**Crystals that contain boron: calculated density and volume per atom**

I ran r2SCAN+D3(BJ) calculations in VASP 6.6.1 for 7 crystals that contain boron, and the table below gives the density and volume per atom that came out of them. The column with the mean atomic mass needs no calculation, as it is fixed by the formula.

| crystal | mean atomic mass (u) | density (g/cm³) | volume per atom (Å³) |
|---|---|---|---|
| B4C3 (R-3m) | 11.3 | 3.0 | 6.315 |
| AlB2N3 (P-3m1) | 15.1 | 2.3 | 11.048 |
| InB7N8 (Imm2) | 18.9 | 3.1 | 10.250 |
| Al3B3AsN5 (Cm) | 21.5 | 2.9 | 12.397 |
| GaBN2 (Pmm2) | 27.1 | 3.8 | 11.826 |
| AlB3Sb4 (Pmm2) | 68.3 | 4.5 | 25.370 |
| InBSb2 (P-4m2) | 92.3 | 6.0 | 25.587 |

No crystal in the table has a density above that of InBSb2, which is 6.0 g/cm³, or below that of AlB2N3, which is 2.3 g/cm³. The mean atomic mass follows the density fairly well, in the sense that crystals whose density is higher mostly have a higher mean atomic mass too. B4C3 and AlB2N3 go against the trend. With a density of 3.0 g/cm³, B4C3 lies above AlB2N3 at 2.3 g/cm³, while its mean atomic mass is lower, at 11.3 u against 15.1 u. The lower density of AlB2N3 compared with B4C3, despite its heavier atoms, comes down to volume. Each atom takes up 11.048 Å³, against 6.315 Å³ for B4C3, and since density is mean atomic mass over volume per atom, that is the whole explanation. If you separate out the 4 crystals that contain nitrogen, their mean density is 3.0 g/cm³, against 4.5 g/cm³ for the remaining ones.